The lattice parameter a and Debye temperature of crystals of space group Pm-3n

The table below lists the lattice parameter a and Debye temperature of 11 crystals of space group Pm-3n. I calculated all values with PBEsol in VASP 6.6.1.

| crystal | a (Å) | elastic Debye temperature (K) |
|---|---|---|
| Cr3Si | 4.46 | 731.0 |
| Cr3Ge | 4.53 | 617.0 |
| Cr3Ga | 4.53 | 589.6 |
| Cr3Sn | 4.73 | 472.8 |
| V3Au | 4.81 | 375.3 |
| V3Sb | 4.87 | 456.8 |
| Ti3Pt | 4.98 | 352.9 |
| W | 5.04 | 364.1 |
| Nb3Rh | 5.11 | 407.3 |
| Nb3Sb | 5.23 | 396.6 |
| Zr3Hg | 5.52 | 316.9 |

Zr3Hg has the largest lattice parameter a here (5.52 Å), while Cr3Si sits at the other end with 4.46 Å. Crystals with a larger lattice parameter a mostly turn out to have a lower Debye temperature. Nb3Sb and Ti3Pt break the pattern. With 5.23 Å, Nb3Sb has the larger lattice parameter a (against 4.98 Å for Ti3Pt), while its Debye temperature of 396.6 K is higher than the 352.9 K of Ti3Pt.